Mean nearest-neighbour distance, formation energy and density of crystals that contain silicon

Using rev-vdW-DF2 as implemented in VASP 6.6.1, we computed the mean nearest-neighbour distance, formation energy and density of 15 crystals that contain silicon, and the table shows them side by side. The mean atomic mass is not a calculated result. It follows directly from the chemical formula.

```
crystal     structure  mean nearest-neighbour distance (Å)  formation energy (eV/atom)  density (g/cm³)  mean atomic mass (u)
SiGe2PbTe5       P3m1                                2.881                     -0.0619            6.560                   113
ZnSiO3            R3m                                1.857                     -1.8092            4.421                    28
Si2O3            Cmcm                                1.793                     -2.0767            3.210                    21
Ti7SiC8          P3m1                                1.909                      0.2752            4.042                    29
Si4Sb3Br3      P2_1/m                                2.504                     -0.0328            4.031                    72
SrSiN2          P-6m2                                2.127                      0.9005            2.838                    36
Ni2Pt2SiGe       P4mm                                2.359                     -0.5073           12.623                   101
Si3GeC2        P6_3mc                                1.980                      0.1318            3.592                    30
Ga2CuSiO6       P-6m2                                1.816                     -1.7561            5.041                    33
CrSiTe3           R-3                                2.540                     -0.1255            5.621                    93
ZrSi7Ge4C4       P3m1                                2.140                      0.1224            4.277                    39
Si5SnPbC5        P3m1                                2.007                     -0.1021            5.349                    44
Si2SbAsTe5       P3m1                                2.910                      0.0445            5.922                    99
SiGe2          I4/mmm                                2.724                      0.4232            5.165                    58
MoSiH4N2         Amm2                                1.640                      0.0570            2.987                    20
```

In most rows, mean nearest-neighbour distance and mean atomic mass move together: a larger mean nearest-neighbour distance usually comes with a higher mean atomic mass. The rule does not hold for every pair. SiGe2 has a larger mean nearest-neighbour distance than Ni2Pt2SiGe (2.724 Å against 2.359 Å), yet a lower mean atomic mass (58 u against 101 u).